### Band gap and mean nearest-neighbour distance for crystals that contain tellurium

Here we look at 9 crystals that contain tellurium. Their band gap and mean nearest-neighbour distance were calculated with HSE06, using the unnamed plane-wave code, and are collected in the table. Keep in mind that the mean atomic mass needs no calculation of this kind, since the formula alone fixes it.

| crystal | structure | band gap (eV) | mean atomic mass (u) | mean nearest-neighbour distance (Å) |
|---|---|---|---|---|
| SrMoTeO6 | P312 | 1.79 | 45 | 2.01 |
| Li3VTe4 | P-43m | 1.84 | 73 | 2.59 |
| Al3GaGeSb2Te | Cm | 1.28 | 74 | 2.55 |
| YScAsTe | Cm | 0.00 | 84 | 2.81 |
| ZnCu2GeTe4 | I-4 | 0.69 | 97 | 2.60 |
| In2CuAgTe2Se2 | C2 | 0.82 | 102 | 2.58 |
| Ag2SiTe3 | Cmc2_1 | 1.30 | 104 | 2.59 |
| ZrTe | NiAs type | 0.00 | 109 | 2.91 |
| Hf5Te4 | I4/m | 0.00 | 156 | 2.92 |

On the whole, the band gap decreases as the mean nearest-neighbour distance increases. Check Li3VTe4 and Al3GaGeSb2Te for yourself. Li3VTe4 has the larger mean nearest-neighbour distance (2.59 Å, against 2.55 Å for Al3GaGeSb2Te), yet its band gap (1.84 eV) is larger than that of Al3GaGeSb2Te (1.28 eV). Looking down the mean nearest-neighbour distance column, the largest value belongs to Hf5Te4 (2.92 Å) and the smallest to SrMoTeO6 (2.01 Å). Whether all of these crystals can be made is not something such calculations reveal. Some have only been studied on paper.